## Elastic constant C13, elastic constant C11, minimum direct gap and elastic constant C12 for crystals that contain niobium, as calculated

We list below the elastic constant C13, elastic constant C11, minimum direct gap and elastic constant C12 of 10 crystals that contain niobium. None of these numbers is measured: all come from PBE calculations run in the unnamed plane-wave code.

```
crystal    structure  C13 (GPa)  C11 (GPa)  minimum direct gap (eV)  C12 (GPa)
HfNbCrN3        P3m1     123.50      472.4                     0.25        199
LiNbO3           R-3      16.79      205.9                     3.96        100
Li2NbVO6         R-3      86.51      276.3                     1.37         56
TaNbAg2O6       P4/m      89.71      246.2                     1.36        127
KNbO3            R3m      43.15      195.0                     3.39         70
Li2TaNbO6        R-3      96.40      262.7                     2.97         49
Li2NbBiO6        R-3      83.73      218.0                     1.56         53
NaNbO3           R-3      26.53      191.4                     4.10         91
Sr3LiNbO6       R-3c      42.83      164.9                     3.41         74
Na2TaNbO6       P4/m      61.31      221.5                     2.25         68
```

In most of the table, the minimum direct gap falls as the elastic constant C13 rises, so that a higher elastic constant C13 tends to come with a smaller minimum direct gap. Li2TaNbO6 and Li2NbVO6 go against the tendency. Although the elastic constant C13 of Li2TaNbO6 is higher (96.40 GPa versus 86.51 GPa), its minimum direct gap is larger than that of Li2NbVO6 (2.97 eV versus 1.37 eV). Of all the crystals in the table, NaNbO3 has the largest minimum direct gap, 4.10 eV, and HfNbCrN3 the smallest, 0.25 eV.